### Crystals that contain yttrium: elastic constant C44, shear modulus and elastic constant C12

Here we look at 8 crystals that contain yttrium. For each one, SevenNet-l3i5 calculations in SevenNet gave the elastic constant C44, shear modulus and elastic constant C12 shown in the table.

```
crystal,structure,C44 (GPa),shear modulus (GPa),C12 (GPa)
YIn,CsCl type,22,8.27,57
YGaPt2,P6_3/mmc,38,29.00,127
Y3GaN4,P-43m,48,34.52,105
YPtSb,half-Heusler,39,37.52,76
LuY2ScO6,P-6m2,73,64.30,129
YAlGa2O6,R3,64,66.78,151
Y2ScInN4,I4/mmm,98,92.25,96
Y2Sc3N5,R-3m,117,118.54,99
```

Among these crystals, YIn has the lowest shear modulus (8.27 GPa) and Y2Sc3N5 the highest (118.54 GPa). There is a clear tendency in the table. Crystals whose elastic constant C44 is higher usually have a shear modulus that is higher. Not every pair follows this. For Y3GaN4 and YPtSb the elastic constant C44 is 48 GPa and 39 GPa, and the shear modulus is 34.52 GPa and 37.52 GPa, so Y3GaN4 has the higher elastic constant C44 but the lower shear modulus. Mean shear modulus: 91.70 GPa for the 3 crystals that contain scandium, 35.22 GPa for all others.